The refractive index at 589 nm and median optical transition energy of crystals of four elements from calculation

We calculated the refractive index at 589 nm and median optical transition energy of 8 crystals of four elements with HSE06+BSE in VASP 6.6.1. The table collects the results. Prior to these calculations, the structures were relaxed with r2SCAN.

```
crystal            refractive index at 589 nm  median optical transition energy (eV)
CuSeCN (P6_3mc)                         2.431                                    5.1
ScAl2Ag3O6 (C2/m)                       2.515                                    5.3
CuCSN (P6_3mc)                          2.410                                    5.4
Sc2AlAg3O6 (C2/m)                       2.496                                    5.5
Ba2TaAsO6 (Fm-3m)                       2.604                                    5.7
Ba2TaBiO6 (R-3)                         2.455                                    6.1
Li2TaBiO6 (R3)                          2.546                                    6.1
TaNbIn2O8 (P2)                          2.294                                    7.8
```

Ba2TaAsO6 has the highest refractive index at 589 nm in the table (2.604), and TaNbIn2O8 has the lowest refractive index at 589 nm (2.294). No clear relation between median optical transition energy and refractive index at 589 nm appears in these data.